Calculated elastic constant C11, shear modulus and longitudinal speed of sound of crystals that contain mercury

Using VASP and r2SCAN+rVV10, we obtained the elastic constant C11, shear modulus and longitudinal speed of sound of 12 crystals that contain mercury, listed in the table that follows. Unlike the calculated values, the mean atomic mass comes from the formula rather than from the calculations.

| crystal | structure | C11 (GPa) | mean atomic mass (u) | shear modulus (GPa) | longitudinal speed of sound (km/s) |
|---|---|---|---|---|---|
| HgPd3 | Cu3Au type | 189 | 130 | 37 | 4.00 |
| Ag3Hg | Cu3Au type | 122 | 131 | 26 | 3.38 |
| ZrHg3 | Cu3Au type | 118 | 173 | 29 | 3.20 |
| MgCdHgS3 | P3m1 | 90 | 72 | 16 | 4.12 |
| HgCdTe2 | P4/mmm | 90 | 142 | 23 | 3.22 |
| MgCdHgSe3 | P3m1 | 77 | 96 | 14 | 3.54 |
| HgS | zinc blende | 70 | 116 | 13 | 3.25 |
| HgPbTe2 | P4/mmm | 70 | 166 | 17 | 2.83 |
| HgSe | wurtzite | 69 | 140 | 12 | 2.94 |
| MgCdHgTe3 | P3m1 | 64 | 120 | 13 | 3.19 |
| HgTe | wurtzite | 60 | 164 | 13 | 2.76 |
| HgTe | zinc blende | 52 | 164 | 13 | 2.79 |

The elastic constant C11 is highest for HgPd3 (189 GPa) and lowest for HgTe (zinc blende) (52 GPa). The elastic constant C11 and the shear modulus largely go together in this set: a higher elastic constant C11 usually comes with a higher shear modulus. One exception is given by HgSe and HgTe (zinc blende): the elastic constant C11 is higher for HgSe (69 GPa) than for HgTe (zinc blende) (52 GPa), while the shear modulus is lower for HgSe (12 GPa) than for HgTe (zinc blende) (13 GPa). Averaged over the 5 crystals that contain tellurium, the elastic constant C11 is 67 GPa. For the remaining crystals it is 105 GPa. Going down the group in the series MgCdHgS3 90 GPa, MgCdHgSe3 77 GPa, MgCdHgTe3 64 GPa, the elastic constant C11 falls at every step.